Crystals that contain antimony: band gap, shear modulus and volume per atom

The band gap, shear modulus and volume per atom given here for 8 crystals that contain antimony come from r2SCAN calculations in VASP.

| crystal | structure | band gap (eV) | shear modulus (GPa) | volume per atom (Å³) |
|---|---|---|---|---|
| MnCo2Sb | Heusler | 0.00 | 88.7 | 13.324 |
| Nb3Sb | Pm-3n | 0.00 | 87.0 | 18.380 |
| Ni3Sb | Cu3Au type | 0.00 | 66.5 | 12.603 |
| AlGa3SbP3 | Amm2 | 0.43 | 47.5 | 22.385 |
| Al3GaSb2As2 | Cmm2 | 0.75 | 38.4 | 26.001 |
| AlIn3SbP3 | Amm2 | 0.67 | 33.7 | 26.521 |
| Al2GaIn3Sb6 | P31m | 0.48 | 26.8 | 32.177 |
| YSb | zinc blende | 1.74 | 5.0 | 41.782 |

MnCo2Sb has the highest shear modulus in the table (88.7 GPa), YSb the lowest shear modulus (5.0 GPa). A higher shear modulus tends to go with a smaller volume per atom. MnCo2Sb and Ni3Sb run against the tendency. MnCo2Sb has the higher shear modulus, 88.7 GPa against 66.5 GPa, yet the larger volume per atom, 13.324 Å³ against 12.603 Å³.